Minimum direct gap, ionisation energy and electron affinity computed for a set of films that contain selenium

The values of minimum direct gap, ionisation energy and electron affinity shown here for 13 films that contain selenium were obtained from calculations with HSE06, run in VASP. The calculations start from structures that had previously been relaxed with PBE.

| crystal | crystal structure | film | minimum direct gap (eV) | ionisation energy (eV) | electron affinity (eV) |
|---|---|---|---|---|---|
| ZnHgSeS(11-20) | P3m1 | 4.1 Å | 2.99 | 6.615 | 3.628 |
| GaCuSe2(110) | I-42d | 4.0 Å | 2.81 | 6.233 | 3.443 |
| CdHgTeSe(11-20) | R3m | 6.8 Å | 1.77 | 5.764 | 3.993 |
| Mg4TeSe3(11-20) | R3m | 10.8 Å | 2.99 | 6.237 | 3.250 |
| Sb2Te2Se(010) | Cm | 8.4 Å | 1.59 | 5.316 | 3.887 |
| InAgSe2(110) | I-42d | 4.4 Å | 2.79 | 6.519 | 3.781 |
| CdSe(110) | zinc blende | 6.6 Å | 2.34 | 6.229 | 3.884 |
| CaSe(110) | rock salt | 4.2 Å | 3.32 | 5.517 | 2.195 |
| Bi2SeO2(100) | I4/mmm | 7.9 Å | 2.27 | 5.431 | 3.228 |
| Zn2SeS(11-20) | P3m1 | 7.9 Å | 3.41 | 6.681 | 3.267 |
| InCuSe2(100) | Pmn2_1 | 4.1 Å | 1.36 | 5.595 | 4.236 |
| Cd2HgSeS2(11-20) | P3m1 | 4.3 Å | 2.61 | 6.350 | 3.740 |
| ZnSe(110) | zinc blende | 10.1 Å | 2.76 | 6.343 | 3.583 |

Of all the entries, InCuSe2(100) reaches the largest electron affinity and CaSe(110) the smallest, with 4.236 eV and 2.195 eV respectively. Crystals with a larger minimum direct gap tend to have a smaller electron affinity, though not in every case. The tendency does not hold for ZnHgSeS(11-20) and Bi2SeO2(100). Although the minimum direct gap of ZnHgSeS(11-20) is larger (2.99 eV compared with 2.27 eV), its electron affinity of 3.628 eV is larger than the 3.228 eV of Bi2SeO2(100).